Calculated distance to the site's neighbours and change in volume per atom of point defects in crystals that contain hafnium

The table lists the distance to the site's neighbours and change in volume per atom of 12 point defects in crystals that contain hafnium. All values were calculated with MACE-MPA-0 in MACE.

| crystal | crystal structure | defect | mean distance to neighbours (Å) | change in volume (%) |
|---|---|---|---|---|
| HfPtSi | Pnma | Ta-doped, cell of 24 atoms | 3.0226 | −1.0 |
| SrHfO3 | Imma | K-doped, cell of 30 atoms | 2.8430 | 0.3 |
| ZrHfSi2 | Pmc2_1 | 12.5% W | 2.7069 | −1.2 |
| CaHfNi10 | P6/mmm | 3.33% Cd | 2.5768 | 2.1 |
| ZrHf3Nb2N6 | P3m1 | P-doped, cell of 36 atoms | 2.4300 | 2.1 |
| Hf2TiN3 | P2_1/m | O-doped, cell of 24 atoms | 2.3315 | 0.3 |
| Zr3HfNb2N6 | P-6m2 | 8.33% Sn | 2.3277 | 0.5 |
| Hf3Ti3O | Cm | 16.7% Zr | 2.3028 | 0.6 |
| ZrHfO4 | P-4m2 | 12.5% F | 2.2658 | 0.5 |
| Sr3HfTi2O9 | P-3m1 | Bi-doped, cell of 30 atoms | 2.2335 | 6.8 |
| HfZnFe2O6 | R3 | N-doped, cell of 40 atoms | 2.0902 | −0.1 |
| Ba2HfTaO6 | P4/mmm | 3.33% N | 1.9772 | 0.2 |

The largest value of the change in volume per atom is 6.8 %, for Bi-doped Sr3HfTi2O9. The smallest is −1.2 %, for ZrHfSi2 with 12.5% W. There is no clear link between the distance to the site's neighbours and the change in volume per atom here. Among the crystals, 3 contain titanium. On average, their change in volume per atom is 2.6 %. The remaining crystals average 0.4 %.